**Maximum atomic spin moment and distance to the site's neighbours for a set of point defects in crystals that contain fluorine**

PBEsol calculations in VASP gave the maximum atomic spin moment and distance to the site's neighbours listed here for 12 point defects in crystals that contain fluorine.

```
crystal   crystal structure                                                             defect  max. spin moment of an atom (μB)  mean distance to neighbours (Å)
NaCoF4                 Cmmm                                                              25% O                               1.9                           1.6174
Cs2CuF6               Fm-3m                                                            4.17% O                               0.5                           1.7550
Cs2PtF6               Fm-3m                                                            4.17% O                               0.5                           1.8576
SrMnSbF              P4/nmm                                         Fe-doped, cell of 32 atoms                               3.5                           2.7896
PbF2                   Pnma                                         Ga-doped, cell of 24 atoms                               0.4                           2.3733
CsRbMnF6              F-43m                                         Sb-doped, cell of 36 atoms                               3.0                           1.9114
CaPbF4               P2_1/m                                                            6.25% O                               0.3                           2.3340
MgF2               P4_2/mnm  Se-doped, −1% biaxial strain in the (001) plane, cell of 24 atoms                               0.5                           2.4915
CaPdF6                  R-3                                         Lu-doped, cell of 32 atoms                               0.2                           2.1364
LiF               rock salt                                          O-doped, cell of 32 atoms                               0.7                           2.0275
SrF2               fluorite                                         Na-doped, cell of 24 atoms                               0.1                           2.5246
EuF2               fluorite                                          O-doped, cell of 24 atoms                               6.6                           2.3584
```

The maximum atomic spin moment ranges from 0.1 μB for Na-doped SrF2 to 6.6 μB for O-doped EuF2. In this table, maximum atomic spin moment and distance to the site's neighbours show no clear relation.